# Films with (110) faces: calculated electron affinity, band gap and ionisation energy

The table lists 11 films with (110) faces with their electron affinity, band gap and ionisation energy, calculated with LDA in Quantum ESPRESSO. All structures were taken after a relaxation with PBEsol.

```
crystal	crystal structure	film	electron affinity (eV)	band gap (eV)	ionisation energy (eV)
InP(110)	zinc blende	4.2 Å	3.92	1.62	5.5
SiGeO4(110)	I4_1md	8.6 Å	5.79	2.94	8.7
InAs(110)	–	9 Å, As at the surface	4.34	0.74	5.1
CsCl(110)	rock salt	12.2 Å	1.65	4.07	5.7
ScN(110)	rock salt	6.3 Å	2.94	0.84	3.8
Si(110)	diamond	11.5 Å, H-capped	3.93	0.86	4.8
CuCl(110)	zinc blende	7.5 Å	4.17	1.40	5.6
LiI(110)	rock salt	4.2 Å	2.46	3.68	6.1
NaBr(110)	rock salt	12.6 Å	2.73	3.45	6.2
ScAlN2(110)	P4/mmm	4.3 Å	2.74	1.07	3.8
TiO2(110)	rutile	13.0 Å	5.69	2.03	7.7
```

A higher ionisation energy tends to go with a larger band gap in this table. SiGeO4(110) and CsCl(110) go against this tendency: SiGeO4(110) has the higher ionisation energy (8.7 eV against 5.7 eV), yet its band gap, 2.94 eV, is smaller than that of CsCl(110), 4.07 eV. The largest band gap belongs to CsCl(110), at 4.07 eV. The smallest belongs to InAs(110), at 0.74 eV.